Computed band gap, formation energy and volume per atom, crystals that contain yttrium

Below are calculated values of band gap, formation energy and volume per atom for 17 crystals that contain yttrium. All calculations used r2SCAN in the unnamed code.

<table>
<tr><th>crystal</th><th>structure</th><th>band gap (eV)</th><th>formation energy (eV/atom)</th><th>volume per atom (Å³)</th></tr>
<tr><td>YGa6</td><td>Pm-3m</td><td>0.0</td><td>0.43</td><td>28.5</td></tr>
<tr><td>LuYP4C4</td><td>P4/m</td><td>0.0</td><td>0.28</td><td>15.6</td></tr>
<tr><td>LiY6Al</td><td>P-6m2</td><td>0.0</td><td>-0.01</td><td>28.5</td></tr>
<tr><td>Y6Al2C</td><td>Fm-3m</td><td>0.0</td><td>-0.42</td><td>25.4</td></tr>
<tr><td>YNbBe2SiGe</td><td>P3m1</td><td>0.0</td><td>-0.57</td><td>15.2</td></tr>
<tr><td>Y6Al2N</td><td>Fm-3m</td><td>0.0</td><td>-0.65</td><td>24.6</td></tr>
<tr><td>Y5Si3Ge</td><td>P6_3/mcm</td><td>0.0</td><td>-0.76</td><td>23.6</td></tr>
<tr><td>Y3Au4</td><td>R-3</td><td>0.0</td><td>-0.95</td><td>22.3</td></tr>
<tr><td>Y3Au3Se4S2</td><td>R3</td><td>0.2</td><td>-1.21</td><td>26.3</td></tr>
<tr><td>YAl2GaN4</td><td>Pm</td><td>2.6</td><td>-1.24</td><td>12.4</td></tr>
<tr><td>YPtSb</td><td>half-Heusler</td><td>0.5</td><td>-1.37</td><td>23.8</td></tr>
<tr><td>Y3Si5N9O</td><td>Pbcm</td><td>3.0</td><td>-1.77</td><td>11.9</td></tr>
<tr><td>Y2Sc3AlN6</td><td>C2</td><td>0.9</td><td>-1.85</td><td>12.1</td></tr>
<tr><td>YAlBi2O6</td><td>P4/mmm</td><td>0.0</td><td>-1.93</td><td>13.3</td></tr>
<tr><td>YInO3</td><td>R32</td><td>3.3</td><td>-2.80</td><td>13.7</td></tr>
<tr><td>YScO3</td><td>Pmn2_1</td><td>2.7</td><td>-3.72</td><td>11.7</td></tr>
<tr><td>LaYO3</td><td>P3m1</td><td>4.5</td><td>-3.73</td><td>15.0</td></tr>
</table>

- Most crystals with a higher formation energy also show a larger volume per atom.
- Compare LuYP4C4 and Y3Au3Se4S2. The formation energy is 0.28 eV/atom for LuYP4C4 and -1.21 eV/atom for Y3Au3Se4S2, and the volume per atom is 15.6 Å³ for LuYP4C4 and 26.3 Å³ for Y3Au3Se4S2. The crystal with the higher formation energy thus has the smaller volume per atom, against the tendency.
- For the 5 crystals that contain oxygen, the mean volume per atom is 13.1 Å³, compared with 21.5 Å³ for the others.